## Calculated effective hole mass, mean nearest-neighbour distance, maximum zone-centre phonon frequency without LO shift and minimum optical phonon frequency for crystals that contain oxygen

This file holds effective hole mass, mean nearest-neighbour distance, maximum zone-centre phonon frequency without LO shift and minimum optical phonon frequency for 6 crystals that contain oxygen. The values come from r2SCAN calculations run in VASP 6.6.1.

```
crystal           hole mass (mₑ)  mean nearest-neighbour distance (Å)  max. phonon at Γ, no LO shift (cm⁻¹)  min. optical phonon at Γ (cm⁻¹)
CeO2 (fluorite)              1.4                                 2.35                                   435                              271
Mg2SiO4 (P-3m1)              3.4                                 1.77                                   986                              155
MgHgO2 (R-3m)                1.3                                 2.02                                   679                              129
AlPO4 (I-4)                  4.0                                 1.56                                  1124                              124
BiSbO4 (Cmmm)                0.7                                 2.05                                   716                               73
SiPb2O4 (I4/mmm)             0.8                                 2.03                                   686                              -79
```

The largest effective hole mass belongs to AlPO4 (4.0 mₑ). The smallest effective hole mass belongs to BiSbO4 (0.7 mₑ). In most cases, the mean nearest-neighbour distance is smaller where the effective hole mass is larger. This is a tendency, not a rule. Compare CeO2 and SiPb2O4. CeO2 has the larger effective hole mass, 1.4 mₑ against 0.8 mₑ. But its mean nearest-neighbour distance is larger, 2.35 Å against 2.03 Å. The table lists phonon frequencies. Imaginary frequencies are written as negative numbers. Where one appears, the structure is not stable in this form.